## Elastic constant C13, Debye temperature, bulk modulus and Poisson's ratio of elemental crystals

For 18 elemental crystals the table gives elastic constant C13, Debye temperature, bulk modulus and Poisson's ratio. The numbers were calculated with PET-MAD-S 1.6, run in UPET.

| crystal | C13 (GPa) | elastic Debye temperature (K) | bulk modulus (GPa) | Poisson's ratio |
|---|---|---|---|---|
| Zr (hcp) | 46.0 | 259.3 | 82.5 | 0.3290 |
| Lu (hcp) | 23.6 | 152.5 | 42.1 | 0.2941 |
| Pb (hcp) | 31.9 | 76.3 | 41.6 | 0.4363 |
| C (P6_3/mmc) | 12.3 | 2153.8 | 401.1 | 0.0638 |
| Ge (P4_32_12) | 28.7 | 322.6 | 56.3 | 0.2003 |
| Hf (hcp) | 29.5 | 225.6 | 80.8 | 0.2481 |
| Ag (P6_3/mmc) | 54.9 | 222.9 | 83.7 | 0.3364 |
| Al (hcp) | 43.4 | 435.4 | 86.0 | 0.3431 |
| Pd (P6_3/mmc) | 124.8 | 251.2 | 171.3 | 0.3918 |
| Te (P3_121) | 17.6 | 118.2 | 17.7 | 0.3024 |
| Li (R-3m) | 3.9 | 411.2 | 13.4 | 0.2947 |
| Li (hcp) | 3.8 | 389.1 | 13.4 | 0.3137 |
| Si (diamond) | 59.6 | 596.5 | 86.7 | 0.2342 |
| Ti (P6/mmm) | 48.1 | 446.3 | 103.5 | 0.2709 |
| Te (P3_221) | 17.7 | 119.2 | 17.8 | 0.3005 |
| Cu (hcp) | 82.8 | 341.1 | 137.9 | 0.3419 |
| Si (P6_3/mmc) | 36.9 | 594.4 | 87.2 | 0.2374 |
| Ti (hcp) | 55.2 | 324.3 | 97.7 | 0.3665 |

A higher elastic constant C13 usually comes with a higher bulk modulus here, with some exceptions. Zr breaks this: its elastic constant C13 is higher than that of C, 46.0 GPa against 12.3 GPa, yet its bulk modulus is lower, 82.5 GPa against 401.1 GPa. The elastic constant C13 spans from Li (hcp), at 3.8 GPa, to Pd, at 124.8 GPa.